# Electron affinity, ionisation energy and band gap of films that contain lithium

The following table gives electron affinity, ionisation energy and band gap for 15 films that contain lithium, as calculated by GPAW at the HSE06@PBE level. Input structures: relaxed with PBE.

| crystal | crystal structure | film | electron affinity (eV) | ionisation energy (eV) | band gap (eV) |
|---|---|---|---|---|---|
| Li2CO3(001) | C2/c | 5.8 Å | 0.8 | 7.43 | 6.661 |
| LiNbO3(10-11) | R-3 | 8.7 Å | 3.0 | 8.51 | 5.523 |
| Li2ZrO3(010) | C2/c | 9.1 Å | 1.8 | 6.71 | 4.939 |
| LiSi2N3(110) | Cmc2_1 | 4.6 Å | 1.6 | 6.10 | 4.495 |
| Li2AlGaO4(010) | C2/m | 7.2 Å | 2.9 | 7.16 | 4.230 |
| Li3Al2GaO6(10-10) | P31m | 4.6 Å | 3.4 | 7.35 | 3.899 |
| LiBeP(100) | P4/nmm | 3.6 Å | 2.0 | 4.53 | 2.496 |
| LiGaO2(110) | P4/mmm | 8.5 Å | 4.8 | 7.05 | 2.206 |
| SrLiSbS3(010) | P2_1/c | 12.4 Å | 3.6 | 5.56 | 1.979 |
| LiZnP(110) | – | 14 Å, Li at the surface | 2.8 | 4.66 | 1.873 |
| Ca4LiGaAs4(010) | Cm | 4.2 Å | 3.2 | 4.87 | 1.669 |
| Li4CdP2(11-20) | R-3m | 8.7 Å | 3.1 | 4.72 | 1.635 |
| LiP5(100) | Pna2_1 | 10.5 Å | 3.6 | 4.88 | 1.307 |
| Na3Li3Sb2(11-20) | P3m1 | 7.6 Å | 2.5 | 3.73 | 1.234 |
| LiSbSe2(010) | P2_1/m | 11.5 Å | 4.3 | 5.21 | 0.893 |

Of all entries, Li2CO3(001) has the largest band gap, at 6.661 eV, and LiSbSe2(010) the smallest, at 0.893 eV. The data show a general tendency for ionisation energy to increase as band gap increases. The tendency does not hold for LiBeP(100) compared with LiSbSe2(010). Although LiBeP(100) has the larger band gap (2.496 eV, against 0.893 eV for LiSbSe2(010)), its ionisation energy of 4.53 eV is lower than the 5.21 eV of LiSbSe2(010). Another case: Li2ZrO3(010) has a larger band gap than Li3Al2GaO6(10-10) (4.939 eV vs. 3.899 eV), while the ionisation energy of Li2ZrO3(010) (6.71 eV) is lower than that of Li3Al2GaO6(10-10) (7.35 eV).